The table below lists the lattice parameter a, density of states near the Fermi level and band gap of 7 crystals of space group P3m1 that contain sulfur, calculated with LDA in Quantum ESPRESSO.

| crystal | a (Å) | DOS within 0.2 eV of the Fermi level (states/eV per atom) | band gap (eV) |
|---|---|---|---|
| Pt2TeSeS2 | 3.5262 | 0.58 | 0.00 |
| PtTeS | 3.8121 | 0.27 | 0.00 |
| HfTeS | 3.6848 | 0.25 | 0.00 |
| Re2Se3S | 3.1190 | 0.67 | 0.00 |
| Re2Te2SeS | 3.2444 | 0.77 | 0.00 |
| TaWSeS3 | 3.2291 | 0.40 | 0.00 |
| TaMoTeS3 | 3.2148 | 0.63 | 0.00 |

Among these crystals, the largest lattice parameter a belongs to PtTeS, at 3.8121 Å, and the smallest to Re2Se3S, at 3.1190 Å. There is a tendency for the density of states near the Fermi level to be lower where the lattice parameter a is larger. One case against the tendency: Re2Te2SeS, with a larger lattice parameter a than TaMoTeS3 (3.2444 Å against 3.2148 Å), has a density of states near the Fermi level of 0.77 states/eV per atom, which is higher than the 0.63 states/eV per atom of TaMoTeS3. For Re2Te2SeS and TaWSeS3, the lattice parameter a is nearly identical (3.2444 Å, 3.2291 Å), while the density of states near the Fermi level is 0.77 states/eV per atom and 0.40 states/eV per atom respectively. Taking only the 4 crystals that contain selenium, the mean lattice parameter a comes to 3.2797 Å. The remaining crystals give 3.5706 Å.

As is usual for LDA, the band gaps here are likely smaller than measured.